Minimum optical phonon frequency and density of crystals that contain aluminium

We use SevenNet with SevenNet-l3i5 to calculate the minimum optical phonon frequency and density of 13 crystals that contain aluminium. The table shows the results.

| crystal | min. optical phonon at Γ (cm⁻¹) | density (g/cm³) |
|---|---|---|
| AlIn3Bi4 (P-43m) | 19.34 | 6.446 |
| BaZrAl2O6 (R32) | -228.87 | 5.640 |
| Sc3AlInN5 (I4mm) | -181.63 | 5.081 |
| Al6CuW (P4/mmm) | 41.70 | 5.763 |
| ScAlCu2O4 (P-3m1) | 61.19 | 4.698 |
| Hf4AlN3 (P6_3/mmc) | 26.27 | 11.696 |
| YSc2AlN4 (I4/mmm) | -220.41 | 4.619 |
| AlCu (WC type) | 168.87 | 5.577 |
| AlCo2Mo (P4/mmm) | -68.71 | 8.027 |
| AlCu6Ge (Pmm2) | 87.09 | 7.933 |
| AlGa3Sb3N (P3m1) | -160.51 | 5.082 |
| La2LuAlO6 (P4/mmm) | -213.15 | 7.295 |
| TiAl2PbO6 (P4/mmm) | -376.81 | 6.652 |

The density ranges from 4.619 g/cm³ for YSc2AlN4 up to 11.696 g/cm³ for Hf4AlN3. Sorting the crystals by minimum optical phonon frequency does not bring the density into any clear order. If we split the table, the 3 crystals that contain scandium reach a mean density of 4.799 g/cm³, and the rest reach 7.011 g/cm³. When the table gives a negative phonon frequency, we read it as an imaginary frequency. It indicates that the crystal is not stable in the structure we use here.